This table gives computed lattice parameter b and mean nearest-neighbour distance for 10 crystals of space group Pm that contain arsenic. The calculations used WC as implemented in SIESTA.

```
crystal        b (Å)  mean nearest-neighbour distance (Å)
Ga3InAs2N2     3.613                                2.146
Al2In2As3N     3.863                                2.281
AlBSbAs        3.846                                2.292
Ga4AsP3        3.898                                2.378
Al2Ga2AsP3     3.912                                2.384
Al2GaInSbAsP2  4.116                                2.457
AlGaSbAs       4.204                                2.526
In4AsP3        4.208                                2.567
AlInSbAs       4.337                                2.588
K4Na4AsPCl2    4.871                                2.995
```

A larger lattice parameter b usually goes with a larger mean nearest-neighbour distance in this set. Al2In2As3N and AlBSbAs form an exception. Al2In2As3N leads in lattice parameter b, with 3.863 Å against 3.846 Å. Its mean nearest-neighbour distance is smaller nonetheless, with 2.281 Å against 2.292 Å. At 4.871 Å, K4Na4AsPCl2 shows the largest lattice parameter b of the set. Ga3InAs2N2 shows the smallest, with 3.613 Å.